Below are 16 films that contain tin with their mean nearest-neighbour distance and work function, all calculated with PBEsol using VASP 6.6.1.

| crystal | crystal structure | film | mean nearest-neighbour distance (Å) | work function (eV) |
|---|---|---|---|---|
| Rh7Sn2Pb5(10-10) | – | 11 Å, Sn at the surface | 2.6930 | 4.347 |
| Au3Pd4Sn8(001) | – | 10 Å, Pd at the surface | 2.6185 | 4.560 |
| SiSnC(11-20) | P3m1 | 5.5 Å | 1.9851 | 4.762 |
| NaSnS2(11-20) | R-3m | 3.8 Å | 2.5272 | 4.344 |
| AuSn4(001) | Ccce | 13.0 Å | 2.7830 | 4.298 |
| GeSn2As3(110) | – | 12 Å, Ge at the surface | 2.6866 | 4.807 |
| Zn2Ag3Sn3(111) | – | 9 Å, Sn at the surface | 2.7654 | 3.738 |
| Ti3Sn2Sb2(100) | C2/m | 13.1 Å | 2.7551 | 3.909 |
| BaSn3(0001) | P6_3/mmc | 5.4 Å | 3.1927 | 2.975 |
| CuAg2Sn(100) | Pmmn | 9.2 Å | 2.7837 | 4.596 |
| Li2Hf3Sn5(11-20) | – | 8 Å, Li at the surface | 3.0229 | 3.562 |
| Mg3Sn(111) | Cu3Au type | 5.1 Å | 3.0975 | 3.780 |
| Y2Ga3Sn3(111) | – | 11 Å, Ga at the surface | 2.9874 | 3.780 |
| Al2Sn2IBrN4(100) | – | 7 Å, I at the surface | 2.0212 | 5.109 |
| Cu6IrSn(0001) | – | 8 Å, Ir at the surface | 2.5594 | 5.020 |
| Mn3Sn(0001) | P6_3/mmc | 6.4 Å | 2.5306 | 4.535 |

As a tendency, the mean nearest-neighbour distance is smaller where the work function is larger. The tendency does not hold for GeSn2As3(110) against NaSnS2(11-20). With a work function of 4.807 eV against 4.344 eV, GeSn2As3(110) still has a mean nearest-neighbour distance of 2.6866 Å, which is larger than the 2.5272 Å of NaSnS2(11-20). Likewise, CuAg2Sn(100) has a larger work function than Rh7Sn2Pb5(10-10), 4.596 eV compared with 4.347 eV, and still its mean nearest-neighbour distance is larger, 2.7837 Å compared with 2.6930 Å. At 5.109 eV, the work function of Al2Sn2IBrN4(100) is the largest. At 2.975 eV, that of BaSn3(0001) is the smallest. SiSnC(11-20) and GeSn2As3(110) have nearly the same work function (4.762 eV and 4.807 eV), but their mean nearest-neighbour distance differs clearly: 1.9851 Å against 2.6866 Å.